Crystals that contain molybdenum: density, Poisson's ratio, mean nearest-neighbour distance and minimum optical phonon frequency

The density, Poisson's ratio, mean nearest-neighbour distance and minimum optical phonon frequency given here for 9 crystals that contain molybdenum are computed values. They come from LDA calculations carried out with CP2K.

```
crystal,structure,density (g/cm³),Poisson's ratio,mean nearest-neighbour distance (Å),min. optical phonon at Γ (cm⁻¹)
ZrMoN2,P-6m2,8.481,0.308,2.17,140
MoGeO4,Cmmm,6.481,0.299,1.88,94
TiMoSeS3,P3m1,4.901,0.297,2.41,28
MoAsBr,R3m,7.214,0.226,2.54,149
MoS2,P6_3/mmc,5.233,0.217,2.39,37
MoTeSe,R3m,7.609,0.216,2.58,141
MoTeSe,P-6m2,7.555,0.207,2.60,27
Mo4Te7Se,P3m1,7.787,0.206,2.68,18
MoTe2,P6_3/mmc,7.845,0.203,2.71,26
```

The Poisson's ratio of ZrMoN2 is the highest in this set, at 0.308. At the other end, MoTe2 has a Poisson's ratio of 0.203. In this table, the Poisson's ratio mostly falls as the mean nearest-neighbour distance rises. A few crystals may depart from this. The trend does not hold for ZrMoN2 and MoGeO4. ZrMoN2 has a larger mean nearest-neighbour distance than MoGeO4 (2.17 Å and 1.88 Å). Its Poisson's ratio of 0.308 is still higher than the 0.299 of MoGeO4. The mean Poisson's ratio is 0.208 for the 4 crystals that contain tellurium. It is 0.269 for all other crystals listed.